## Table of ionisation energy, electron affinity and minimum direct gap for films with (11-20) faces that contain nitrogen

Using VASP 6.6.1 with r2SCAN, ionisation energy, electron affinity and minimum direct gap were computed for 9 films with (11-20) faces that contain nitrogen, and these values make up the table below. These values were computed on structures relaxed beforehand with PBEsol.

| crystal | crystal structure | film | ionisation energy (eV) | electron affinity (eV) | minimum direct gap (eV) |
|---|---|---|---|---|---|
| B3PN2(11-20) | P3m1 | 6.9 Å | 4.980 | 4.44 | 0.973 |
| GaInAsN(11-20) | – | 7 Å, As at the surface | 4.662 | 4.43 | 0.491 |
| InBSbN(11-20) | P3m1 | 3.6 Å | 4.647 | 3.64 | 1.003 |
| Al5Ga3B2N10(11-20) | – | 8 Å, B at the surface | 5.500 | 2.83 | 2.673 |
| NaSnN(11-20) | P6_3mc | 8.3 Å | 3.551 | 2.81 | 0.742 |
| MgSiN2(11-20) | P3m1 | 9.3 Å | 4.846 | 2.70 | 2.151 |
| AlBN2(11-20) | P3m1 | 8.6 Å | 5.296 | 2.17 | 3.136 |
| Ca2N(11-20) | R-3m | 7.1 Å | 2.220 | 2.07 | 0.266 |
| YAlN2(11-20) | P3m1 | 6.9 Å | 3.643 | 1.64 | 2.006 |

At the top of the range stands AlBN2(11-20), with a minimum direct gap of 3.136 eV. At the bottom stands Ca2N(11-20), with 0.266 eV. Minimum direct gap and ionisation energy tend to move together here, a larger minimum direct gap mostly coming with a higher ionisation energy.

YAlN2(11-20) runs against this trend. Its minimum direct gap is larger than that of B3PN2(11-20) (2.006 eV against 0.973 eV), yet its ionisation energy is lower (3.643 eV against 4.980 eV). The 3 crystals that contain aluminium have a mean minimum direct gap of 2.605 eV. The others average 0.938 eV.